The Debye temperature and volume per atom below were calculated for 9 crystals of three elements with PBEsol, using Quantum ESPRESSO.

```json
[
  {"crystal": "Ba5Se4S", "structure": "Immm", "elastic Debye temperature (K)": 220, "volume per atom (Å³)": 34.6},
  {"crystal": "CaPbSe2", "structure": "P4/mmm", "elastic Debye temperature (K)": 242, "volume per atom (Å³)": 27.0},
  {"crystal": "Y3InAg2", "structure": "P-3m1", "elastic Debye temperature (K)": 225, "volume per atom (Å³)": 23.8},
  {"crystal": "Nb6SnSb", "structure": "Pm-3", "elastic Debye temperature (K)": 344, "volume per atom (Å³)": 18.1},
  {"crystal": "TiIrAs", "structure": "half-Heusler", "elastic Debye temperature (K)": 328, "volume per atom (Å³)": 16.9},
  {"crystal": "AlPtMo6", "structure": "Pm-3", "elastic Debye temperature (K)": 462, "volume per atom (Å³)": 15.1},
  {"crystal": "ScInO3", "structure": "P6_3/mmc", "elastic Debye temperature (K)": 481, "volume per atom (Å³)": 12.7},
  {"crystal": "Ca2RuH6", "structure": "Fm-3m", "elastic Debye temperature (K)": 545, "volume per atom (Å³)": 10.0},
  {"crystal": "Ta2MoB6", "structure": "R-3m", "elastic Debye temperature (K)": 675, "volume per atom (Å³)": 8.9}
]
```

The Debye temperature is highest for Ta2MoB6, at 675 K, and lowest for Ba5Se4S, at 220 K. The volume per atom is mostly smaller where the Debye temperature is higher. Against this tendency, the Debye temperature of CaPbSe2 exceeds that of Y3InAg2 (242 K against 225 K), while its volume per atom is larger: 27.0 Å³ against 23.8 Å³.